Minimum direct gap, density and mean nearest-neighbour distance of crystals that contain zinc

The following table gives the minimum direct gap, density and mean nearest-neighbour distance for 16 crystals that contain zinc. The values are results of MS2 calculations run in VASP 6.6.1. The mean atomic mass in the table is not a calculated result but follows directly from the chemical formula.

```
crystal           minimum direct gap (eV)  mean atomic mass (u)  density (g/cm³)  mean nearest-neighbour distance (Å)
Ta2ZnO6 (C2/m)                        4.2                    58              7.9                                1.874
ZnBeS2 (R3m)                          3.8                    35              3.4                                2.154
ZnF2 (rutile)                         3.6                    34              4.9                                2.027
MgZnO2 (P4/mmm)                       3.1                    30              5.3                                2.120
MgZn2O3 (I4/mmm)                      2.9                    34              5.9                                2.115
ZnS (R3m)                             2.6                    49              4.1                                2.329
Zn2SeS (P-4m2)                        2.0                    60              4.8                                2.366
Zn2SeS (P6_3mc)                       1.9                    60              4.8                                2.363
CdZnS2 (P-4m2)                        1.8                    60              4.5                                2.398
ZnSe (R3m)                            1.7                    72              5.3                                2.443
ZnTe (R3m)                            1.6                    96              5.7                                2.625
InGaZnO4 (R3m)                        1.3                    45              6.4                                1.980
ZnCdTe2 (P-4m2)                       1.2                   108              5.8                                2.691
ZnCdSe2 (P-4m2)                       1.1                    84              5.5                                2.510
Mg2ZnN2 (P-3m1)                       1.0                    28              4.2                                2.114
ZnSiN2 (R3m)                          0.9                    30              4.8                                1.772
```

In general, the mean atomic mass is higher where the mean nearest-neighbour distance is larger. A counterexample is provided by MgZnO2 and Ta2ZnO6. The former has the larger mean nearest-neighbour distance, 2.120 Å as opposed to 1.874 Å, but the lower mean atomic mass, 30 u as opposed to 58 u. Among the entries, ZnCdTe2 has the largest mean nearest-neighbour distance, at 2.691 Å, and ZnSiN2 has the smallest mean nearest-neighbour distance, at 1.772 Å.